For 7 crystals of space group Pbcn, the lattice parameter c and mean nearest-neighbour distance given below were obtained from PBE calculations performed in VASP 6.6.1.

| crystal | c (Å) | mean nearest-neighbour distance (Å) |
|---|---|---|
| Y2O3 | 5.903 | 2.2425 |
| La2O3 | 6.265 | 2.3905 |
| Sc2O3 | 5.521 | 2.0803 |
| Fe2N | 4.748 | 1.8737 |
| In2O3 | 5.685 | 2.1710 |
| Mo2C | 5.222 | 2.1016 |
| W2C | 5.232 | 2.1127 |

Across the table, lattice parameter c and mean nearest-neighbour distance tend to increase together: crystals with a larger lattice parameter c mostly have a larger mean nearest-neighbour distance. Sc2O3 and Mo2C depart from this tendency. Sc2O3 has the larger lattice parameter c (5.521 Å against 5.222 Å), yet its mean nearest-neighbour distance (2.0803 Å) is smaller than that of Mo2C (2.1016 Å). Among the entries, the largest mean nearest-neighbour distance belongs to La2O3, at 2.3905 Å, and the smallest to Fe2N, at 1.8737 Å. The mean nearest-neighbour distance increases monotonically along Sc2O3 2.0803 Å, Y2O3 2.2425 Å, La2O3 2.3905 Å, a series in which a single element is replaced by the next one down its group.